# Calculated electron affinity, band gap and ionisation energy for films with (110) faces

Calculated with SCAN in VASP, the electron affinity, band gap and ionisation energy of 11 films with (110) faces are collected in the table below. The crystal structures had been relaxed with PBE before these calculations.

\begin{tabular}{lrrrrr}
\hline
crystal & crystal structure & film & electron affinity (eV) & band gap (eV) & ionisation energy (eV) \\
\hline
BP(110) & zinc blende & 6.4 Å & 5.113 & 0.917 & 6.030 \\
LiBiI4(110) & Imma & 12.5 Å & 4.417 & 2.046 & 6.463 \\
InAs(110) & zinc blende & 6.6 Å & 4.382 & 0.713 & 5.095 \\
GaAs(110) & zinc blende & 12.2 Å & 4.093 & 1.005 & 5.098 \\
Sn4PbTe5(110) & I4/mmm & 9.7 Å & 3.896 & 0.400 & 4.296 \\
SiGe(110) & zinc blende & 7.9 Å, H-capped & 3.292 & 1.535 & 4.826 \\
KAg3Se2(110) & C2/m & 12.7 Å & 3.216 & 1.773 & 4.988 \\
Si2N2O(110) & Cmc2\_1 & 18.9 Å & 2.795 & 4.192 & 6.988 \\
SiO2(110) & C222\_1 & 4.4 Å & 2.692 & 6.088 & 8.780 \\
NaBr(110) & rock salt & 4.3 Å & 1.916 & 4.664 & 6.580 \\
RbNaICl(110) & P4mm & 9.7 Å & 1.509 & 4.484 & 5.993 \\
\hline
\end{tabular}

- With 6.088 eV, SiO2(110) has the largest band gap listed, while Sn4PbTe5(110) has the smallest at 0.400 eV.
- The table shows a tendency for a larger band gap to go along with a higher ionisation energy.
- KAg3Se2(110) and BP(110) go against this tendency. The band gap of KAg3Se2(110) is larger (1.773 eV against 0.917 eV), but its ionisation energy is lower (4.988 eV against 6.030 eV).
- Band gap averages 3.938 eV among the 3 crystals that contain silicon and 2.000 eV among the others.